This entry collects 7 crystals of space group P6_3mc that contain phosphorus. For each one I list the lattice parameter a, density and formation energy, calculated in UPET at the PET-OMAD-S level.

```
crystal  a (Å)  density (g/cm³)  formation energy (eV/atom)
NaHgP    4.323              5.6                       -0.19
NaCdP    4.328              3.7                       -0.25
CsSnP    4.092              4.8                       -0.36
NaSnP    3.868              3.8                       -0.31
Ga3As2P  3.937              4.9                       -0.33
KSnP     3.990              3.6                       -0.37
K5AuAsP  5.646              3.2                       -0.40
```

The formation energy and the density tend to rise together in this table, although a few rows break the pattern. NaCdP and CsSnP do not fit the trend: formation energy -0.25 eV/atom against -0.36 eV/atom, yet density 3.7 g/cm³ against 4.8 g/cm³, so the density of NaCdP is lower. NaHgP has the highest density in the table (5.6 g/cm³), and K5AuAsP has the lowest density (3.2 g/cm³).